The following table gives the density of states near the Fermi level and formation energy for 7 crystals of space group R3m. These values come from rev-vdW-DF2 calculations carried out in Quantum ESPRESSO 7.5. The mean atomic mass follows from the formula alone and does not depend on the calculations.

| crystal | DOS within 0.2 eV of the Fermi level (states/eV per atom) | formation energy (eV/atom) | mean atomic mass (u) |
|---|---|---|---|
| GeP | 0.073 | 0.01 | 52 |
| GePb3C6 | 0.193 | 1.13 | 77 |
| Si3SnPbC3 | 0.220 | −0.02 | 56 |
| ZrSi4Ge2C3 | 0.326 | 0.04 | 38 |
| ZnTe2C | 0.404 | 0.68 | 83 |
| VGaGe2 | 0.672 | 0.19 | 66 |
| MoGeSnC | 0.891 | 0.55 | 75 |

Of the crystals in the table, GePb3C6 has the highest formation energy (1.13 eV/atom) and Si3SnPbC3 the lowest formation energy (−0.02 eV/atom). A higher formation energy is, in most cases, accompanied by a higher mean atomic mass. ZrSi4Ge2C3 departs from this trend. Its formation energy is higher than that of Si3SnPbC3 (0.04 eV/atom against −0.02 eV/atom), yet its mean atomic mass is lower (38 u against 56 u).